Here we look at 11 point defects in crystals that contain platinum. Their density of states near the Fermi level and distance to the site's neighbours were calculated with r2SCAN, using VASP, and are given in the table.

```
crystal      crystal structure                      defect  DOS within 0.4 eV of the Fermi level (states/eV per atom)  mean distance to neighbours (Å)
CoPtO2                    R-3m  Ge-doped, cell of 28 atoms                                                       0.38                             1.90
Co3Pt5Si7Ge                 Pm                    14.3% Al                                                       0.22                             2.56
AlPt                     P2_13  Ir-doped, cell of 32 atoms                                                       0.28                             2.58
Co3Cu3Pt2                P-4m2                      25% Ag                                                       0.77                             2.62
Ni3PtSi4                    Pm                    16.7% Au                                                       0.29                             2.66
Pt                         fcc  Si-doped, cell of 27 atoms                                                       1.29                             2.73
Pt4Si3Ge                P2_1/m                    6.25% Ag                                                       0.26                             2.75
MnPt3               Cu3Au type                      25% Co                                                       0.75                             2.75
PtBi2                     P31m                    16.7% Pb                                                       0.39                             2.80
BaPtSi3                   I4mm   K-doped, cell of 25 atoms                                                       0.31                             3.34
BaPtGe                   P2_13                     12.5% K                                                       0.34                             3.80
```

Si-doped Pt comes out with the highest density of states near the Fermi level in the table, 1.29 states/eV per atom, while Co3Pt5Si7Ge with 14.3% Al has the lowest, 0.22 states/eV per atom. The distance to the site's neighbours and the density of states near the Fermi level do not seem to be connected in any clear way here. If we only looked at the distance to the site's neighbours, Si-doped Pt and MnPt3 with 25% Co would seem alike (2.73 Å and 2.75 Å), but the density of states near the Fermi level separates them clearly (1.29 states/eV per atom against 0.75 states/eV per atom).